Density and mean nearest-neighbour distance of crystals that contain zirconium

The table lists density and mean nearest-neighbour distance for 15 crystals that contain zirconium, calculated with PET-OMat-S+D3(BJ) in UPET. The mean atomic mass is derived from the formula rather than computed.

| crystal | mean atomic mass (u) | density (g/cm³) | mean nearest-neighbour distance (Å) |
|---|---|---|---|
| ZrTi3N4Cl4 (Cmm2) | 36 | 3.489 | 2.1645 |
| Zr2Sn2SeS7 (P3m1) | 60 | 4.408 | 2.5800 |
| ZrWMoO8 (P3m1) | 45 | 4.455 | 1.8058 |
| ZrTiO4 (P2_1/c) | 34 | 4.826 | 1.9810 |
| Zr3Si2GeN8 (C2) | 37 | 5.030 | 1.8118 |
| ZrSiS (P4/nmm) | 50 | 5.064 | 2.5881 |
| ZrHfS4 (P1) | 66 | 5.084 | 2.5396 |
| Sr2ZrTiO6 (Fm-3m) | 41 | 5.201 | 2.1484 |
| ZrSn3Se5S3 (Pm) | 78 | 5.330 | 2.6296 |
| ZrHfSn2Se4S4 (C2/m) | 79 | 5.536 | 2.6100 |
| Zr2HfTiO8 (P-1) | 45 | 6.100 | 2.0212 |
| ZrIN (R-3m) | 77 | 6.213 | 2.4544 |
| ZrHfO4 (P-3m1) | 56 | 6.697 | 2.1093 |
| ZrHf3Se8 (P-3m1) | 105 | 7.168 | 2.6700 |
| Ba2ZrPbO6 (P4/mmm) | 67 | 7.179 | 2.2867 |

ZrHf3Se8 has the largest mean nearest-neighbour distance in the table, 2.6700 Å. The smallest mean nearest-neighbour distance, 1.8058 Å, belongs to ZrWMoO8. The mean nearest-neighbour distance and the mean atomic mass largely follow each other: a larger mean nearest-neighbour distance usually comes with a higher mean atomic mass. An exception: the mean nearest-neighbour distance of ZrSiS is larger than that of Ba2ZrPbO6 (2.5881 Å against 2.2867 Å), whereas its mean atomic mass is lower (50 u against 67 u). ZrSiS and ZrHfSn2Se4S4 have nearly the same mean nearest-neighbour distance (2.5881 Å and 2.6100 Å) but clearly different mean atomic mass (50 u and 79 u).